**Density of states near the Fermi level and maximum atomic spin moment of crystals of space group Cmmm**

We calculate the density of states near the Fermi level and maximum atomic spin moment of 8 crystals of space group Cmmm with PBEsol in VASP, and the following table reports the results. We derive the mean atomic mass from the formula alone, not from the calculations.

```
crystal   DOS within 0.2 eV of the Fermi level (states/eV per atom)  max. spin moment of an atom (μB)  mean atomic mass (u)
CoNi3                                                           1.4                               1.7                    59
Cr5Fe                                                           1.0                               1.3                    53
TiMnGa2                                                         0.7                               2.5                    61
Mn3Zn4Au                                                        0.6                               3.0                    78
HfMnGa2                                                         0.6                               2.6                    93
ZrMnGa2                                                         0.6                               2.7                    71
FePb3S4                                                         0.6                               3.3                   101
MnCu5                                                           0.4                               3.5                    62
```

A higher density of states near the Fermi level tends to go with a smaller maximum atomic spin moment in this table. CoNi3 and Cr5Fe depart from the trend. With a density of states near the Fermi level of 1.4 states/eV per atom, CoNi3 exceeds Cr5Fe (1.0 states/eV per atom), yet the maximum atomic spin moment of CoNi3, 1.7 μB, is larger than that of Cr5Fe, 1.3 μB. If we separate the 5 crystals that contain manganese from the rest, their mean maximum atomic spin moment is 2.9 μB, against 2.1 μB for the remainder. The maximum atomic spin moment spans a range from 1.3 μB for Cr5Fe to 3.5 μB for MnCu5.